## Transverse speed of sound, Young's modulus and refractive index across crystals of four elements

Below you'll find transverse speed of sound, Young's modulus and refractive index for 9 crystals of four elements. These are calculated values. I used the unnamed code with PBEsol.

```
crystal	structure	transverse speed of sound (km/s)	Young's modulus (GPa)	long-wavelength refractive index
Si3Ge2PbC6	P31m	4.913	339.91	2.925
Sc3Ga2InN6	C2/m	4.203	274.12	3.012
MgCu2SiS4	I-42m	2.935	80.77	2.635
Ba2CdSe2F2	P-4m2	2.084	63.81	2.246
Al2Ag2SeS3	C2	2.149	54.48	2.538
Si2GeSnO8	P1	2.515	40.65	1.656
Li2Al2Te3Se	C2	1.852	35.75	2.467
KTiTlF6	P3m1	1.468	28.09	1.672
Cs2PtCl5F	I4mm	1.239	16.45	1.748
```

Cs2PtCl5F has the lowest Young's modulus here, 16.45 GPa. At the other end is Si3Ge2PbC6, with 339.91 GPa. Young's modulus and transverse speed of sound tend to go together. Where the Young's modulus is higher, the transverse speed of sound is usually higher too.

Si2GeSnO8 and Ba2CdSe2F2 are a counterexample. With 63.81 GPa against 40.65 GPa, Ba2CdSe2F2 has the higher Young's modulus. But its transverse speed of sound is lower: 2.084 km/s, against 2.515 km/s for Si2GeSnO8. Of these crystals, 3 contain fluorine. Their mean Young's modulus is 36.12 GPa, against 137.61 GPa for the rest.

One caveat: some of these crystals exist only on paper. Whether all of them can be made is not shown by these calculations.